Crystals that contain oxygen: calculated transverse speed of sound and band gap

In what follows, 8 crystals that contain oxygen are compared by their transverse speed of sound and band gap, all calculated with PBEsol in Quantum ESPRESSO 7.5.

| crystal | transverse speed of sound (km/s) | band gap (eV) |
|---|---|---|
| Ca6SiGeO2 (Fm-3m) | 4.198 | 0.00 |
| Mg2HgO3 (I4/mmm) | 2.614 | 0.00 |
| Ba3CdO4 (Pm-3m) | 2.426 | 0.00 |
| BaSrNiMoO6 (F-43m) | 3.449 | 0.62 |
| CaZn3O4 (P-43m) | 2.404 | 1.47 |
| CaNbNO2 (P4mm) | 3.223 | 1.58 |
| CsLiO (Cmcm) | 1.125 | 1.67 |
| Ca2SO (P4/mmm) | 4.291 | 2.19 |

In this table the band gap and the transverse speed of sound show no clear relation.

Measured band gaps are usually larger than those calculated with PBEsol.